# Computed density and volume per atom of crystals of space group R-3m

For 11 crystals of space group R-3m we calculated the density and volume per atom with LDA in VASP, and the results are gathered in the table below. Unlike the other columns, the mean atomic mass comes straight from the formula rather than from the calculations.

| crystal | density (g/cm³) | mean atomic mass (u) | volume per atom (Å³) |
|---|---|---|---|
| AgAu | 15.50 | 152.4 | 16.33 |
| SrSn2As2 | 5.97 | 95.0 | 26.41 |
| GaP | 4.25 | 50.3 | 19.66 |
| CsSe2N | 5.74 | 76.2 | 22.06 |
| CuAu | 15.28 | 130.3 | 14.16 |
| TaCuN2 | 9.44 | 68.1 | 11.98 |
| Ti2HC | 4.76 | 27.2 | 9.48 |
| GaGeTe | 5.64 | 90.0 | 26.51 |
| Hf3N2 | 14.10 | 112.7 | 13.27 |
| TaCd | 13.49 | 146.7 | 18.06 |
| GeCN2 | 3.76 | 28.2 | 12.45 |

The density and the mean atomic mass broadly move together here, with a higher density typically paired with a higher mean atomic mass. The tendency does not hold for TaCuN2 and GaGeTe. Although the density of TaCuN2 is higher (9.44 g/cm³ against 5.64 g/cm³), its mean atomic mass is lower than that of GaGeTe (68.1 u against 90.0 u). The atoms of GaGeTe weigh more on average than those of TaCuN2, yet GaGeTe is less dense. This is because each atom occupies 26.51 Å³, against 11.98 Å³ in TaCuN2, and density is mean atomic mass over volume per atom. The highest density in the table belongs to AgAu (15.50 g/cm³), and the lowest to GeCN2 (3.76 g/cm³).